For this screening we calculated the mean nearest-neighbour distance and work function of 7 films with (0001) faces using PBEsol as implemented in Quantum ESPRESSO, and the results are collected in the table.

```
crystal	crystal structure	film	mean nearest-neighbour distance (Å)	work function (eV)
ZrCu2P2(0001)	P-3m1	18.3 Å	2.328	4.6
AlP(0001)	R-3m	13.2 Å	2.331	4.5
W2Mo5(0001)	–	13 Å, Mo at the surface	2.604	4.1
CrSn2(0001)	P6_422	7.4 Å	2.827	4.2
LaAl3(0001)	P6_3/mmc	9.2 Å	2.850	3.3
Zr3Hf(0001)	P6_3/mmc	5.1 Å	2.913	4.2
Pb(0001)	hcp	17.5 Å	3.411	3.9
```

The work function spans from 3.3 eV for LaAl3(0001) up to 4.6 eV for ZrCu2P2(0001). The work function and the mean nearest-neighbour distance pull in opposite directions. A larger work function usually means a smaller mean nearest-neighbour distance. Not every crystal fits, though. Zr3Hf(0001) has a work function of 4.2 eV against 4.1 eV for W2Mo5(0001), but its mean nearest-neighbour distance, at 2.913 Å, is larger than the 2.604 Å of W2Mo5(0001).